Crystals that contain nitrogen: effective electron mass, density and band gap

This table gives calculated values of the effective electron mass, density and band gap for 10 crystals that contain nitrogen, with every calculation done in VASP at the PBEsol level.

| crystal | electron mass (mₑ) | density (g/cm³) | band gap (eV) |
|---|---|---|---|
| ScAl7N8 (P3m1) | 1.001 | 3.29 | 2.967 |
| Ti2SN2 (Cmc2_1) | 0.959 | 2.93 | 1.345 |
| MgZnC2N4 (I2_12_12_1) | 0.799 | 2.62 | 3.675 |
| ScAl2B3N6 (P31m) | 0.821 | 3.39 | 3.465 |
| ScAlN2 (P-6m2) | 0.532 | 3.57 | 1.657 |
| AlGa4InN6 (P3) | 0.174 | 5.92 | 1.754 |
| CsSeCN (Pnma) | 0.844 | 3.64 | 3.732 |
| Al6GaInN8 (Pm) | 0.272 | 4.27 | 2.447 |
| Y2Al2Ga3N7 (R3m) | 0.395 | 6.10 | 0.797 |
| CaAsCN (R3m) | 1.387 | 2.85 | 1.111 |

The density and the effective electron mass appear to be inversely linked, since a higher density generally comes with a smaller effective electron mass in this set. When ScAl7N8 and MgZnC2N4 are compared, the tendency is reversed: ScAl7N8 has the higher density, 3.29 g/cm³ against 2.62 g/cm³, yet its effective electron mass is larger, 1.001 mₑ against 0.799 mₑ.